The table below lists the maximum shift of a host atom, outward shift of the neighbours and defect formation energy of 17 point defects in crystals that contain hafnium, as I calculated them with PBEsol in VASP 6.6.1.

| crystal | crystal structure | defect | max. shift of a host atom (Å) | mean outward shift of neighbours (Å) | defect formation energy (eV) |
|---|---|---|---|---|---|
| HfCo2 | cubic Laves | Co vacancy, cell of 23 atoms | 0.024 | -0.021 | 2.0 |
| ZrHfSe4 | I-4m2 | Hf-on-Zr antisite, cell of 30 atoms | 0.025 | -0.019 | 0.1 |
| HfSn3O8 | C2/m | O vacancy (site 3 of 3), cell of 35 atoms | 0.313 | -0.062 | 4.2 |
| Zr3Hf3CN5 | P2/m | Hf-on-Zr antisite (next to 6 N), cell of 24 atoms | 0.035 | -0.035 | 0.0 |
| HfTiO4 | P2_1 | O vacancy (site 1 of 4), cell of 23 atoms | 0.140 | 0.032 | 5.7 |
| Hf3Si3N8 | R3 | Hf vacancy, cell of 27 atoms | 0.384 | 0.054 | 11.4 |
| ScHfFe4 | F-43m | Fe vacancy, cell of 23 atoms | 0.041 | -0.006 | 2.9 |
| ZrHf2TiO8 | Pm | Zr-on-Hf antisite (site 2 of 2), cell of 24 atoms | 0.018 | 0.011 | 0.3 |
| Hf8N5 | P-4m2 | N vacancy (site 4 of 4), cell of 25 atoms | 0.064 | 0.044 | 3.4 |
| Zr2HfNbO8 | I-42m | Nb-on-Zr antisite, cell of 24 atoms | 0.370 | -0.079 | 3.2 |
| ZrHfN2O | Cm | Hf vacancy (site 1 of 3), cell of 29 atoms | 0.845 | 0.229 | 9.3 |
| Zr3Hf | P-6m2 | Hf vacancy, cell of 35 atoms | 0.034 | -0.016 | 2.3 |
| HfTiSi4 | Amm2 | Si-on-Ti antisite, cell of 30 atoms | 0.068 | -0.001 | 4.1 |
| Hf2InC | P6_3/mmc | Hf vacancy, cell of 31 atoms | 0.105 | 0.105 | 5.6 |
| HfSi2N4 | R3m | Si-on-Hf antisite (4-fold site), cell of 28 atoms | 0.236 | -0.181 | 1.0 |
| HfNb3N4 | Imm2 | Nb-on-Hf antisite, cell of 32 atoms | 0.020 | -0.017 | 1.1 |
| HfSiO4 | Cmmm | Hf vacancy, cell of 23 atoms | 0.408 | 0.165 | 13.4 |

The outward shift of the neighbours tends to grow with the defect formation energy, with some exceptions. I note the O vacancy in HfSn3O8 and the Zr-on-Hf antisite in ZrHf2TiO8 as one departure from the rule. The defect formation energy of the O vacancy in HfSn3O8 (4.2 eV) is higher than that of the Zr-on-Hf antisite in ZrHf2TiO8 (0.3 eV), and still its outward shift of the neighbours, -0.062 Å, is smaller than 0.011 Å. In this table the largest outward shift of the neighbours belongs to the Hf vacancy in ZrHfN2O, with 0.229 Å, and the smallest outward shift of the neighbours to the Si-on-Hf antisite in HfSi2N4, with -0.181 Å. The defects are neutral, and their energies are for atoms exchanged with the pure elements.